**Single layers: calculated energy above the bulk, band gap and mean nearest-neighbour distance**

For 10 single layers, the energy above the bulk, band gap and mean nearest-neighbour distance were calculated with r2SCAN+D3(BJ)-ATM using the unnamed plane-wave code, and the results are collected in the following table.

| crystal | energy above the bulk (J/m²) | band gap (eV) | mean nearest-neighbour distance (Å) |
|---|---|---|---|
| ReMoS4 | 0.340 | 0.0 | 2.381 |
| Nb2PdSe2S4 | 0.330 | 0.0 | 2.427 |
| TaSnS4 | 0.267 | 0.0 | 2.487 |
| Ga2TeSe | 0.213 | 1.7 | 2.497 |
| NbSnS4 | 0.277 | 0.0 | 2.498 |
| TiSnSe2S2 | 0.260 | 0.0 | 2.513 |
| WTeS | 0.401 | 1.3 | 2.523 |
| PtTeSe | 0.406 | 1.1 | 2.590 |
| GeBiTe3 | 0.231 | 1.4 | 2.667 |
| GaInTe2 | 0.203 | 1.8 | 2.684 |

- The mean nearest-neighbour distance is nearly identical for TiSnSe2S2 and WTeS, at 2.513 Å and 2.523 Å, but their band gap differs markedly, being 0.0 eV and 1.3 eV respectively.
- The mean nearest-neighbour distance and the band gap broadly rise together. Where the mean nearest-neighbour distance is larger, the band gap is usually larger too.
- A counterexample is provided by PtTeSe, whose mean nearest-neighbour distance of 2.590 Å is larger than the 2.497 Å of Ga2TeSe, while its band gap of 1.1 eV is smaller than that of Ga2TeSe, which is 1.7 eV.
- The 5 crystals that contain tellurium have a mean band gap of 1.5 eV, while the mean for the remaining crystals is 0.0 eV.